**Table of elastic constant C13 and elastic constant C11 for crystals of space group I-4**

Below are elastic constant C13 and elastic constant C11 of 11 crystals of space group I-4. All values were calculated with SevenNet-l3i5+D3(BJ) in SevenNet.

| crystal | C13 (GPa) | C11 (GPa) |
|---|---|---|
| ZrHfSiGeO8 | 156.68 | 378.1 |
| ScZrTiTaO8 | 127.70 | 350.2 |
| ScZr2TaO8 | 73.05 | 334.1 |
| BNO4 | 98.29 | 236.7 |
| HfGe5N8 | 142.08 | 153.3 |
| Zn4SiGeO8 | 109.36 | 150.7 |
| AlNO4 | 44.13 | 93.3 |
| GaNO4 | 47.14 | 85.2 |
| AlInCu2Te4 | 46.63 | 70.8 |
| GaIn4Sb5 | 35.83 | 56.7 |
| CaIn2Te4 | 14.90 | 49.5 |

The highest elastic constant C13 belongs to ZrHfSiGeO8 (156.68 GPa), the lowest elastic constant C13 to CaIn2Te4 (14.90 GPa). On the whole, elastic constant C11 follows elastic constant C13: the higher the elastic constant C13, the higher the elastic constant C11, with exceptions.

One exception: the elastic constant C13 of HfGe5N8 is higher than that of ScZr2TaO8, 142.08 GPa against 73.05 GPa, yet its elastic constant C11, 153.3 GPa, is lower than 334.1 GPa. Down the group, elastic constant C13 does not change in one direction: BNO4 98.29 GPa, AlNO4 44.13 GPa, GaNO4 47.14 GPa.